For 7 films that contain oxygen I calculated the ionisation energy, electron affinity and minimum direct gap with WC, using SIESTA. The results are in the table below. The crystal structures were relaxed with PBEsol before these calculations.

| crystal | crystal structure | film | ionisation energy (eV) | electron affinity (eV) | minimum direct gap (eV) |
|---|---|---|---|---|---|
| Cu3AuO2(0001) | R-3m | 5.8 Å | 5.8 | 5.296 | 0.6 |
| TiO2(001) | I4_1/amd | 4.8 Å | 6.0 | 4.181 | 2.1 |
| La2ScInO6(010) | P2_1/c | 8.8 Å | 5.6 | 2.779 | 2.9 |
| SrHf2PbO6(100) | I-42m | 11.4 Å | 5.6 | 2.634 | 2.9 |
| LaTaN2O(110) | Fmmm | 5.6 Å | 3.9 | 1.884 | 2.0 |
| La2O3(0001) | P-3m1 | 12.1 Å | 5.4 | 1.415 | 4.0 |
| Y2O3(0001) | R-3c | 10.0 Å | 3.5 | 0.421 | 3.2 |

The largest minimum direct gap in the table belongs to La2O3(0001) (4.0 eV), the smallest to Cu3AuO2(0001) (0.6 eV). On the whole, minimum direct gap falls as electron affinity rises in this table, with some exceptions. La2ScInO6(010) does not fit the trend. Compared with LaTaN2O(110), its electron affinity is larger (2.779 eV against 1.884 eV), while its minimum direct gap is larger (2.9 eV against 2.0 eV).